### Density and volume per atom for a set of crystals that contain lead

Calculated density and volume per atom are given for 10 crystals that contain lead. The calculations used r2SCAN+rVV10 and were run in VASP 6.6.1. Unlike the other columns, the mean atomic mass is obtained from the formula and not computed.

| crystal | structure | mean atomic mass (u) | density (g/cm³) | volume per atom (Å³) |
|---|---|---|---|---|
| CsPbI3 | cubic perovskite | 144.16 | 4.808 | 49.8 |
| PbI2 | CdI2 type | 153.67 | 5.995 | 42.6 |
| PbIBr | R3m | 138.00 | 5.921 | 38.7 |
| PbS | zinc blende | 119.63 | 5.600 | 35.5 |
| SnPbTeSe | Pm | 133.12 | 7.086 | 31.2 |
| SiGe2Pb | P-4m2 | 95.14 | 6.099 | 25.9 |
| PbSnS2 | Amm2 | 97.51 | 6.524 | 24.8 |
| NbSnPbC | R3m | 107.71 | 7.931 | 22.6 |
| BaPbO3 | I4/mcm | 78.51 | 8.329 | 15.7 |
| PbZrO3 | R3m | 69.28 | 7.882 | 14.6 |

Crystals with a higher density tend to have a smaller volume per atom, though not in every case. PbI2 and PbS do not follow this tendency. PbI2 has the higher density (5.995 g/cm³ against 5.600 g/cm³), but its volume per atom (42.6 Å³) is larger than that of PbS (35.5 Å³). The higher density of PbI2 compared with PbS comes from the mean atomic mass: 153.67 u for PbI2, 119.63 u for PbS. This more than offsets the larger volume per atom of PbI2. With almost equal densities, 5.995 g/cm³ for PbI2 and 6.099 g/cm³ for SiGe2Pb, the two crystals differ clearly in volume per atom, at 42.6 Å³ and 25.9 Å³. The highest density in the table belongs to BaPbO3 (8.329 g/cm³), the lowest to CsPbI3 (4.808 g/cm³).